**Computed band gaps of selected crystals of space group P2_13**

For 6 crystals of space group P2_13, the band gaps were calculated with Quantum ESPRESSO at the PBE level and are given in the table. The calculations used crystal structures relaxed with PBEsol. The mean atomic mass is not a result of the calculations. It follows directly from the chemical formula.

```
crystal,mean atomic mass (u),band gap (eV)
NiSi,43.4,0.00
NaBrO3,30.2,4.51
MnPb,131.1,0.00
OsSi,109.2,0.51
NiGe,65.7,0.00
NaIO3,39.6,3.88
```

A higher mean atomic mass usually goes together with a smaller band gap in this table. One exception is OsSi. Its mean atomic mass is higher than that of NiSi (109.2 u against 43.4 u), but its band gap, 0.51 eV, is larger than that of NiSi, 0.00 eV.